Table of transverse speed of sound, elastic constant C11 and longitudinal speed of sound for crystals that contain iron

For 13 crystals that contain iron, the transverse speed of sound, elastic constant C11 and longitudinal speed of sound were calculated with MEAM in LAMMPS 22 Jul 2025. The results are listed in the table below.

```
crystal      structure  transverse speed of sound (km/s)  C11 (GPa)  longitudinal speed of sound (km/s)
FeNi2           I4/mmm                             2.877     347.11                               5.662
FeCo         CsCl type                             3.191     254.36                               6.321
MnFe2Co2Ni7      P-4m2                             3.162     271.07                               5.945
Fe9Co5Ni2       P4/mmm                             2.862     230.38                               5.981
CrFeNi2           P4mm                             2.685     299.88                               5.595
Mn3Fe5           Im-3m                             3.176     221.21                               5.845
Fe2Ni           I4/mmm                             2.739     271.93                               5.604
Fe2CoNi          P-6m2                             2.902     291.32                               5.873
MnFeCo3Ni3       P-4m2                             3.035     263.26                               5.868
FeCo2Ni2        I4/mmm                             3.140     349.89                               6.206
FeCo4Ni3          P3m1                             3.163     326.54                               6.091
CrFe2Co2Ni7      P-4m2                             3.103     270.27                               5.920
FeCo3Ni            R3m                             3.054     319.59                               5.946
```

The table shows no clear relation between elastic constant C11 and transverse speed of sound. No crystal in the table exceeds the elastic constant C11 of FeCo2Ni2, which is 349.89 GPa, and none falls below that of Mn3Fe5, which is 221.21 GPa. The 3 crystals that contain manganese have a mean elastic constant C11 of 251.85 GPa. For the others the mean is 296.13 GPa.